**Calculated values for crystals of two elements: minimum optical phonon frequency, volume per atom and maximum zone-centre phonon frequency without LO shift**

Here we turn to 18 crystals of two elements. Their minimum optical phonon frequency, volume per atom and maximum zone-centre phonon frequency without LO shift, as listed in the table, come from calculations with rVV10 performed in VASP.

```
crystal  structure  min. optical phonon at Γ (cm⁻¹)  volume per atom (Å³)  max. phonon at Γ, no LO shift (cm⁻¹)
ZrTe2    CdI2 type                             96.0                  31.6                                202.68
InSe      P6_3/mmc                             18.2                  31.0                                210.99
InSe         P-6m2                             20.4                  30.8                                210.88
IrTe2    CdI2 type                            109.6                  26.1                                154.08
HfSe2    CdI2 type                             82.8                  25.9                                206.13
Sb2S3         Pnma                             20.6                  25.5                                314.00
CdCl2         R-3m                            129.7                  25.3                                224.89
SiS2        P2_1/c                             80.5                  23.0                                566.28
TiSe2     P6_3/mmc                             21.2                  22.9                                290.93
TiSn     NiAs type                            114.7                  22.9                                246.87
BAs           Fmm2                            128.1                  19.4                                804.65
MoS2      P6_3/mmc                             29.4                  18.5                                446.16
CoSn     NiAs type                            136.3                  17.6                                203.30
HgO           C2/c                             51.2                  17.1                                507.20
HgO           Pnma                             36.7                  17.1                                520.82
BP            Fmm2                            270.5                  16.9                                950.57
TeO2          Aea2                            -51.2                  14.7                                567.41
CO2         rutile                             98.3                  13.6                               2304.32
```

Broadly speaking, volume per atom and maximum zone-centre phonon frequency without LO shift move in opposite directions: the crystals whose volume per atom is larger mostly show a lower maximum zone-centre phonon frequency without LO shift. The tendency is not without exceptions. Thus Sb2S3 has a larger volume per atom than CoSn (25.5 Å³ against 17.6 Å³), yet its maximum zone-centre phonon frequency without LO shift is higher: 314.00 cm⁻¹ compared with 203.30 cm⁻¹. Another departure concerns BAs, whose volume per atom of 19.4 Å³ is larger than the 17.1 Å³ of HgO (C2/c). Even so, the maximum zone-centre phonon frequency without LO shift of BAs (804.65 cm⁻¹) is higher than that of HgO (C2/c) (507.20 cm⁻¹). The largest volume per atom in the table, 31.6 Å³, belongs to ZrTe2, whereas CO2 has the smallest, 13.6 Å³. Taken together, the 4 crystals that contain oxygen reach a mean volume per atom of 15.6 Å³. For the remaining crystals the mean is 24.1 Å³.

Negative values in this table are the conventional way of reporting imaginary phonon frequencies. Wherever one appears, the structure in this form is not stable.